**Table of minimum optical phonon frequency and formation energy for crystals of space group I4/mmm that contain aluminium**

The following table gives calculated values of minimum optical phonon frequency and formation energy for 12 crystals of space group I4/mmm that contain aluminium. All calculations used PBEsol and were run in VASP.

| crystal | min. optical phonon at Γ (cm⁻¹) | formation energy (eV/atom) |
|---|---|---|
| Al2In | 46.19 | 0.112 |
| ThAl8Pd4 | 49.67 | -0.711 |
| BaAl4 | 78.32 | -0.237 |
| TiAl4 | 88.44 | -0.175 |
| Al3Cu | 118.02 | -0.038 |
| Al2Cu | 168.24 | -0.102 |
| AlFe7 | 185.99 | -0.093 |
| Al3W | 187.40 | -0.100 |
| Al2Ir | 206.64 | -0.701 |
| Cr2Al | 218.96 | -0.121 |
| NbAl2 | 227.92 | -0.124 |
| V2Al | 271.82 | -0.184 |

Knowing the minimum optical phonon frequency of a crystal in this table says little about its formation energy. Of all entries, Al2In has the highest formation energy (0.112 eV/atom) and ThAl8Pd4 the lowest (-0.711 eV/atom).